Using UPET, the outward shift of the neighbours and maximum shift of a host atom were calculated at the PET-OMAD-S level for 11 point defects in crystals that contain aluminium, and the values are summarised in the following table.

| crystal | crystal structure | defect | mean outward shift of neighbours (Å) | max. shift of a host atom (Å) |
|---|---|---|---|---|
| TaAlB4 | Pmmm | Al-on-B antisite (site 1 of 2), cell of 24 atoms | 0.19 | 0.24 |
| AlGaO3 | Cc | Ga-on-Al antisite, cell of 30 atoms | 0.07 | 0.17 |
| AlGa2N3 | Cmc2_1 | Ga-on-Al antisite, cell of 24 atoms | 0.04 | 0.05 |
| AlNiCu | Imm2 | Al-on-Cu antisite, cell of 27 atoms | 0.01 | 0.16 |
| AlGaMo6 | Pm-3 | Al-on-Ga antisite, cell of 32 atoms | 0.00 | 0.00 |
| AlGeAsSe | P4/mmm | As-on-Ge antisite, cell of 32 atoms | -0.01 | 0.01 |
| Al10WMo | P312 | Al vacancy (site 4 of 5), cell of 35 atoms | -0.03 | 0.11 |
| Ti2NbAl9 | C2/m | Al vacancy (site 2 of 4), cell of 23 atoms | -0.03 | 0.11 |
| Ta2NbAl9 | C2/m | Al vacancy (site 2 of 4), cell of 23 atoms | -0.04 | 0.11 |
| SrAl2Ga2 | Imm2 | Ga vacancy (5-fold site), cell of 24 atoms | -0.25 | 0.32 |
| AlGaInSb3 | Cm | In vacancy (site 2 of 2), cell of 23 atoms | -0.36 | 0.46 |

Within this set, the maximum shift of a host atom does not vary with the outward shift of the neighbours in any systematic way. Of the crystals considered, the Al-on-B antisite in TaAlB4 has the largest outward shift of the neighbours, at 0.19 Å, whereas the In vacancy in AlGaInSb3, at -0.36 Å, has the smallest.